Point defects in crystals that contain zinc and their calculated outward shift of the neighbours and density of states near the Fermi level

For this part of the work we calculated the outward shift of the neighbours and density of states near the Fermi level of 10 point defects in crystals that contain zinc, using PBEsol as implemented in VASP, and the results are collected in the table below.

```
crystal   crystal structure                                                                        defect  mean outward shift of neighbours (Å)  DOS within 0.4 eV of the Fermi level (states/eV per atom)
ZnAu              CsCl type                                                  Au vacancy, cell of 31 atoms                                -0.089                                                       0.24
ZnPd6Pb              P4/mmm                                    Pd vacancy (site 2 of 2), cell of 31 atoms                                -0.029                                                       0.79
ZrZnNi4               F-43m                                           Zr-on-Zn antisite, cell of 24 atoms                                 0.021                                                       0.71
LaZnPd2            P6_3/mmc                                                  La vacancy, cell of 31 atoms                                -0.072                                                       0.46
Sc2ZnAl             Heusler                                                  Sc vacancy, cell of 31 atoms                                -0.191                                                       0.69
NaZnSb               P4/nmm  Zn-on-Na antisite, −1.5% biaxial strain in the (001) plane, cell of 24 atoms                                -0.044                                                       0.19
ZnCu6Ge               P-6m2                                    Cu vacancy (site 1 of 2), cell of 23 atoms                                -0.026                                                       0.31
HfZn2           cubic Laves                                                  Hf vacancy, cell of 23 atoms                                -0.023                                                       0.73
ZnSiSbAs                R3m                                                  As vacancy, cell of 27 atoms                                 0.026                                                       0.16
ZnCuO2                 Pmma                                                  Zn vacancy, cell of 31 atoms                                 0.129                                                       0.35
```

As far as this table shows, the outward shift of the neighbours and the density of states near the Fermi level vary independently of each other. Of all the entries, the Pd vacancy in ZnPd6Pb shows the highest density of states near the Fermi level, namely 0.79 states/eV per atom, and the As vacancy in ZnSiSbAs the lowest, namely 0.16 states/eV per atom.